### Lattice parameter c, density of states near the Fermi level and elastic constant C12 for crystals of the CdI2 type

The following values are calculated, not measured: lattice parameter c, density of states near the Fermi level and elastic constant C12 for 8 crystals of the CdI2 type, obtained with PBEsol in VASP 6.6.1. For clarity, the mean atomic mass is derived from the formula and is not a calculated result.

```
crystal	mean atomic mass (u)	c (Å)	DOS within 0.2 eV of the Fermi level (states/eV per atom)	C12 (GPa)
CaSi2	32.1	4.832	0.20	59.4
SrSi2	47.9	5.020	0.23	49.1
Al2Cd	55.5	7.374	0.34	62.3
BaSi2	64.5	5.198	0.37	36.9
Al2Re	80.1	2.669	0.24	127.0
Nb2Ge	86.1	5.566	0.57	115.7
Ta2C	124.6	4.924	0.23	170.4
PtRu2	132.4	6.642	1.02	215.4
```

At the upper end of the elastic constant C12 values is PtRu2 with 215.4 GPa. At the lower end is BaSi2 with 36.9 GPa. The elastic constant C12 and the mean atomic mass broadly rise together. Crystals with a higher elastic constant C12 mostly also have a higher mean atomic mass. An exception is CaSi2: its elastic constant C12 (59.4 GPa) is higher than that of BaSi2 (36.9 GPa), yet its mean atomic mass (32.1 u) is lower than that of BaSi2 (64.5 u). Along CaSi2 59.4 GPa, SrSi2 49.1 GPa, BaSi2 36.9 GPa, where a single element moves down its group, each step gives a smaller elastic constant C12. Of the crystals listed, 3 contain silicon. Their mean elastic constant C12 is 48.5 GPa, while the others have a mean of 138.2 GPa.